Crystals that contain tellurium: mean nearest-neighbour distance and minimum optical phonon frequency

Each of the 10 crystals that contain tellurium in the table was calculated with PBE in VASP, and the table gives the resulting mean nearest-neighbour distance and minimum optical phonon frequency.

| crystal | structure | mean nearest-neighbour distance (Å) | min. optical phonon at Γ (cm⁻¹) |
|---|---|---|---|
| Be2Cd2Te3Se | R3m | 2.48 | 30 |
| Zn2Cd2TeSe3 | Fmm2 | 2.57 | 49 |
| BaCd3Te4 | Pm-3m | 3.24 | -47 |
| ScTlTe2 | R-3m | 3.09 | 41 |
| Zn2HgTe2Se | I-4m2 | 2.64 | 27 |
| AlInTe3 | P6_3/mmc | 2.82 | -79 |
| Zn5Te3Se2 | R3m | 2.56 | 29 |
| KScTeS | R3m | 2.87 | 93 |
| PdTe2 | CdI2 type | 2.73 | 70 |
| HgCdTe2 | P6_3mc | 2.87 | 19 |

In mean nearest-neighbour distance, the table spans from Be2Cd2Te3Se, at 2.48 Å, up to BaCd3Te4, at 3.24 Å. No clear connection between mean nearest-neighbour distance and minimum optical phonon frequency can be seen among these crystals. Imaginary phonon frequencies are written as negative numbers in the following table, and any structure with such a frequency is not stable in the form considered.